Calculations with r2SCAN+rVV10 in VASP 6.6.1 provided the mean nearest-neighbour distance and band gap of 9 crystals of space group C2/c, which are listed in the table below. Unlike the other columns, the mean atomic mass is obtained from the formula rather than from the calculations.

```
crystal,mean nearest-neighbour distance (Å),mean atomic mass (u),band gap (eV)
Hg2MoO4,1.913,80.2,1.837
Sn3TeSe2,2.987,106.9,0.000
CrHg2O4,1.811,73.9,0.808
NaMgBO3,1.676,17.7,4.680
Pb3TeSe2,3.082,151.2,0.699
LiMgBO3,1.603,15.0,5.537
OsO4,1.711,50.8,3.388
GeH4,1.294,15.3,1.452
FeO4,1.593,24.0,0.721
```

Of all entries, LiMgBO3 shows the largest band gap and Sn3TeSe2 the smallest, with values of 5.537 eV and 0.000 eV. The table shows a tendency for the band gap to be smaller in crystals whose mean atomic mass is higher. Hg2MoO4 and FeO4 run against this tendency. Hg2MoO4 has the higher mean atomic mass of the two (80.2 u and 24.0 u), while its band gap is larger (1.837 eV and 0.721 eV). Another counterexample is given by OsO4 and GeH4. With 50.8 u, the mean atomic mass of OsO4 is higher than the 15.3 u of GeH4, whereas the band gap of OsO4, 3.388 eV, is larger than that of GeH4, 1.452 eV. The mean band gap is 2.829 eV among the 6 crystals that contain oxygen and 0.717 eV among the others.